We have now calculated the elastic constant C44, elastic constant C11, elastic constant C12 and minimum optical phonon frequency for 9 crystals of two elements, using PET-OMat-S in UPET 0.3.1, and the results are collected in the table.

```
crystal             C44 (GPa)  C11 (GPa)  C12 (GPa)  min. optical phonon at Γ (cm⁻¹)
Ag2Pb3 (P-3m1)           9.15      54.42      41.07                               43
Li7Mo (Fm-3m)           18.72      25.27      20.04                               78
TaAl3 (I4/mmm)          93.51     211.84     106.21                              166
ZrHf (WC type)          41.74     161.94      63.00                               75
CoSi (P2_13)           122.00     361.66     146.01                              180
Ag3Pt (Cu3Au type)      53.24     148.00     108.26                              108
CoRu7 (Im-3m)          137.54      38.30     324.30                             -251
Mn3Pd (P-6m2)           69.92     135.89     -48.49                               95
NiPd (WC type)          44.49     258.67     142.59                              113
```

As a rough rule here, the higher the minimum optical phonon frequency, the higher the elastic constant C11. A case that breaks the pattern is Li7Mo next to Ag2Pb3. Its minimum optical phonon frequency is higher, 78 cm⁻¹ compared with 43 cm⁻¹, and still its elastic constant C11 is lower, 25.27 GPa compared with 54.42 GPa. None of the other crystals reaches the minimum optical phonon frequency of CoSi, which is 180 cm⁻¹, and none goes below that of CoRu7, which is -251 cm⁻¹.

Where the table gives a negative frequency, the frequency is really imaginary, so that structure is not stable in the form shown.